The table gives calculated densities of states near the Fermi level for 10 crystals that contain aluminium. The calculations were done in VASP 6.6.1 at the PBE level. For the crystal structures we relied on a previous relaxation done with PBEsol. Unlike the other columns, the mean atomic mass is taken from the formula and not from the calculations.

| crystal | structure | DOS within 0.2 eV of the Fermi level (states/eV per atom) | mean atomic mass (u) |
|---|---|---|---|
| Zr2AlN3 | I4/mmm | 0.2 | 41.9 |
| Hf2Nb2AlN5 | I4/mmm | 0.3 | 64.0 |
| TiTaAl6 | C2/m | 0.3 | 48.8 |
| Al3Cu | P-3m1 | 0.3 | 36.1 |
| Al4Ag | P-6m2 | 0.4 | 43.2 |
| Al4Te | P4_2/nmc | 0.5 | 47.1 |
| Al3CoNi2 | P4/mmm | 0.5 | 42.9 |
| Ti3Al2Ni3 | Pm | 0.9 | 46.7 |
| Ti2AlCu | Pmmm | 1.0 | 46.6 |
| TiAl | WC type | 1.3 | 37.4 |

The density of states near the Fermi level and the mean atomic mass do not seem to be connected in any clear way here. We split the table into the 4 crystals that contain titanium and the others. The mean density of states near the Fermi level is 0.9 states/eV per atom for the first group and 0.4 states/eV per atom for the second.